Fermi velocity, product of resistivity and mean free path and Drude plasma energy for a set of crystals of two elements

Calculations with BEEF-vdW, carried out in VASP, yielded the Fermi velocity, product of resistivity and mean free path and Drude plasma energy of the 14 crystals of two elements shown in the table.

```
crystal               mean Fermi velocity (×10⁵ m/s)  resistivity × mean free path (×10⁻¹⁶ Ω m²)  Drude plasma energy (eV)
Pd3Pt (Cu3Au type)                              2.42                                        4.61                      6.53
RuMo2 (I4/mmm)                                  3.84                                        5.07                      7.04
VW (CsCl type)                                  5.52                                        5.80                      7.57
VMo (CsCl type)                                 6.44                                        6.17                      7.69
CuPt2 (I4/mmm)                                  3.35                                        6.27                      6.27
Cu2Rh (CdI2 type)                               3.52                                        7.19                      6.47
Cu2Ir (CdI2 type)                               4.00                                        8.02                      6.51
Ti2N (CdI2 type)                                2.06                                        8.21                      3.83
Nb2Ru (I4/mmm)                                  3.85                                        8.72                      5.45
In2Rh (antifluorite)                            8.02                                        9.40                      6.77
VRe (CsCl type)                                 5.08                                        9.88                      5.48
Zr2N (CdI2 type)                                2.49                                       10.00                      3.88
Au3Pt (Cu3Au type)                              6.77                                       10.21                      6.63
Hf2N (CdI2 type)                                3.03                                       11.23                      4.05
```

Among the crystals listed, In2Rh has the highest Fermi velocity, at 8.02 ×10⁵ m/s, and Ti2N the lowest, at 2.06 ×10⁵ m/s. Crystals with a higher Fermi velocity tend to have a higher Drude plasma energy as well.

The tendency is not followed by Nb2Ru and Pd3Pt. Although the Fermi velocity of Nb2Ru is higher (3.85 ×10⁵ m/s against 2.42 ×10⁵ m/s), its Drude plasma energy is lower than that of Pd3Pt (5.45 eV against 6.53 eV). VRe and RuMo2 constitute a further case that runs counter to the tendency. The Fermi velocity is higher for VRe, at 5.08 ×10⁵ m/s versus 3.84 ×10⁵ m/s, whereas the Drude plasma energy is lower for VRe (5.48 eV) than for RuMo2 (7.04 eV). A steady rise of the Fermi velocity is found along the series Ti2N 2.06 ×10⁵ m/s, Zr2N 2.49 ×10⁵ m/s, Hf2N 3.03 ×10⁵ m/s, where only one element changes down a group.